**Crystals of space group P-3m1 that contain chlorine: band gap, formation energy, density and mean nearest-neighbour distance**

This section looks at 12 crystals of space group P-3m1 that contain chlorine. For each of them, the band gap, formation energy, density and mean nearest-neighbour distance were calculated with PBEsol, using GPAW 26.7.0.

| crystal | band gap (eV) | formation energy (eV/atom) | density (g/cm³) | mean nearest-neighbour distance (Å) |
|---|---|---|---|---|
| CuAu2Cl3 | 0.0 | 0.00 | 8.59 | 2.592 |
| Ag2AuCl3 | 0.0 | −0.21 | 7.08 | 2.724 |
| Li2AuCl3 | 1.4 | −1.15 | 4.88 | 2.589 |
| Sc3Ge2Cl | 0.0 | −1.00 | 4.32 | 2.674 |
| Rb2CuBiCl6 | 1.9 | −1.31 | 3.91 | 2.761 |
| KAgCl2 | 2.5 | −1.16 | 3.70 | 2.833 |
| Rb2CuSbCl6 | 1.8 | −1.26 | 3.50 | 2.759 |
| Rb4TiPtCl12 | 1.8 | −1.58 | 3.45 | 2.573 |
| Rb2CuAsCl6 | 1.4 | −1.21 | 3.42 | 2.700 |
| Cs5RbCl6 | 4.9 | −2.02 | 3.33 | 3.410 |
| CsRbCl2 | 4.9 | −1.98 | 3.19 | 3.324 |
| K2AgCl3 | 2.7 | −1.45 | 3.12 | 2.918 |

When the crystals are compared, those with a larger mean nearest-neighbour distance usually also show a larger band gap, though there may be exceptions. Ag2AuCl3 departs from this tendency: its mean nearest-neighbour distance is larger than that of Rb4TiPtCl12 (2.724 Å against 2.573 Å), yet its band gap is smaller (0.0 eV against 1.8 eV). Looking at the mean nearest-neighbour distance, the two ends of the range are Cs5RbCl6 with 3.410 Å and Rb4TiPtCl12 with 2.573 Å.